We calculated formation energy and lattice parameter a for 10 crystals of the CdI2 type. The method was LDA and the program was Quantum ESPRESSO 7.5. The results are collected in the table below. The mean atomic mass follows from the formula alone. No calculation of the crystal is needed for it.

| crystal | formation energy (eV/atom) | mean atomic mass (u) | a (Å) |
|---|---|---|---|
| IrTe2 | -0.19 | 149.1 | 3.928 |
| Ta2C | -0.64 | 124.6 | 3.077 |
| ZrTe2 | -0.90 | 115.5 | 3.846 |
| HfSe2 | -1.35 | 112.1 | 3.665 |
| CoTe2 | -0.20 | 104.7 | 3.721 |
| ZrSe2 | -1.35 | 83.1 | 3.692 |
| HfO2 | -3.70 | 70.2 | 3.201 |
| Ti2Se | -0.71 | 58.2 | 3.250 |
| Ti2O | -2.12 | 37.2 | 2.932 |
| Ti2N | -1.58 | 36.6 | 2.946 |

Most crystals with a larger lattice parameter a also have a higher mean atomic mass. This is a tendency, not a strict rule. Not every pair fits. Compare ZrSe2 (lattice parameter a 3.692 Å, mean atomic mass 83.1 u) with Ta2C (lattice parameter a 3.077 Å, mean atomic mass 124.6 u). The lattice parameter a is larger for ZrSe2, and yet the mean atomic mass is lower.